Here are 6 point defects in crystals that contain oxygen. Their density of states near the Fermi level, maximum shift of a host atom and outward shift of the neighbours were calculated with r2SCAN in VASP.

| crystal | crystal structure | defect | DOS within 0.4 eV of the Fermi level (states/eV per atom) | max. shift of a host atom (Å) | mean outward shift of neighbours (Å) |
|---|---|---|---|---|---|
| Na3InO2 | Pmmm | In vacancy, cell of 23 atoms | 0.20 | 0.444 | 0.2 |
| ReWO6 | Cmmm | O vacancy (site 2 of 6), cell of 23 atoms | 0.31 | 0.356 | 0.2 |
| MgTi2O4 | spinel | Mg vacancy, cell of 27 atoms | 0.49 | 0.117 | 0.1 |
| RhO2 | P4_2/mnm | Rh vacancy, cell of 23 atoms | 0.66 | 0.111 | 0.1 |
| IrRuO4 | P-42_1m | Ru-on-Ir antisite, cell of 24 atoms | 0.47 | 0.018 | 0.0 |
| ZrHfTa2O8 | Pm | O vacancy (next to 1 Hf, 1 Ta and 2 Zr), cell of 23 atoms | 0.32 | 0.192 | -0.1 |

The largest maximum shift of a host atom belongs to the In vacancy in Na3InO2 (0.444 Å) and the smallest to the Ru-on-Ir antisite in IrRuO4 (0.018 Å). A larger maximum shift of a host atom usually goes with a lower density of states near the Fermi level. An exception: the Mg vacancy in MgTi2O4 has a larger maximum shift of a host atom than the Ru-on-Ir antisite in IrRuO4 (0.117 Å, 0.018 Å), and still its density of states near the Fermi level is higher (0.49 states/eV per atom, 0.47 states/eV per atom).